Listed here are 10 point defects in crystals that contain aluminium with their maximum gap near the Fermi level and maximum atomic spin moment. I obtained every value from LDA calculations run in GPAW.

| crystal | crystal structure | defect | max. gap near the Fermi level (eV) | max. spin moment of an atom (μB) |
|---|---|---|---|---|
| ScAlN2 | R3m | F interstitial, cell of 29 atoms | 2.852 | 0.055 |
| Mg2NbAlO6 | R3 | Al vacancy, cell of 39 atoms | 3.561 | 0.239 |
| LuAlO3 | R32 | 16.7% P | 1.835 | 0.279 |
| AlBAs2 | R3m | As vacancy (next to 1 B), cell of 27 atoms | 0.499 | 0.092 |
| Al3As2P | P3m1 | Ti-doped, cell of 36 atoms | 0.986 | 0.615 |
| ScZnAlO4 | R3m | Ti-doped, cell of 28 atoms | 3.133 | 0.645 |
| ScAl5N6 | R3 | Pb-doped, cell of 48 atoms | 2.179 | 0.146 |
| AlBN2 | – | Zn-doped, sheet, cell of 32 atoms | 3.348 | 0.092 |
| TaAlSi2O8 | I-4m2 | Si vacancy (site 2 of 2), cell of 23 atoms | 2.822 | 0.639 |
| AlIn3O6 | R3 | In vacancy (site 2 of 3), cell of 39 atoms | 1.746 | 0.266 |

Of all entries, the Al vacancy in Mg2NbAlO6 shows the largest maximum gap near the Fermi level (3.561 eV) and the As vacancy in AlBAs2 the smallest (0.499 eV). In this set, knowing the maximum atomic spin moment of a crystal tells little about its maximum gap near the Fermi level.